Calculated electron affinity, ionisation energy and band gap of films that contain indium

The values in this table are calculated electron affinity, ionisation energy and band gap for 12 films that contain indium, obtained with HSE06+D3(BJ) as implemented in VASP. All calculations use crystal structures relaxed previously with PBE.

| crystal | crystal structure | film | electron affinity (eV) | ionisation energy (eV) | band gap (eV) |
|---|---|---|---|---|---|
| AlInS3(11-20) | R3c | 12.7 Å | 4.581 | 7.032 | 2.451 |
| InN(11-20) | wurtzite | 7.1 Å | 4.701 | 5.982 | 1.281 |
| Al2Ga2InAs5(11-20) | R3m | 8.2 Å | 3.753 | 5.521 | 1.767 |
| GaInAs2(11-20) | P3m1 | 8.4 Å | 3.748 | 5.496 | 1.748 |
| GaIn2AsP2(010) | Imm2 | 8.3 Å | 3.756 | 5.427 | 1.671 |
| In3As2P(11-20) | P3m1 | 8.6 Å | 3.863 | 5.425 | 1.562 |
| GaInSb2(11-20) | P3m1 | 6.8 Å | 4.190 | 5.290 | 1.100 |
| InAs(110) | zinc blende | 10.9 Å | 4.066 | 5.244 | 1.178 |
| In2SbAs(11-20) | R3m | 9.1 Å | 3.873 | 5.088 | 1.215 |
| GaIn2Sb2As(100) | Imm2 | 8.9 Å | 3.628 | 4.988 | 1.361 |
| InSb(110) | zinc blende | 11.7 Å | 3.832 | 4.909 | 1.078 |
| GdInN2(11-20) | R-3m | 5.2 Å | 3.631 | 3.855 | 0.225 |

Crystals with a larger band gap mostly have a higher ionisation energy as well. GaIn2AsP2(010) and InN(11-20) go against this tendency. The band gap of GaIn2AsP2(010) is larger (1.671 eV against 1.281 eV), yet its ionisation energy is lower: 5.427 eV against 5.982 eV. At 2.451 eV, the band gap of AlInS3(11-20) is the largest in the table. The smallest is that of GdInN2(11-20), at 0.225 eV.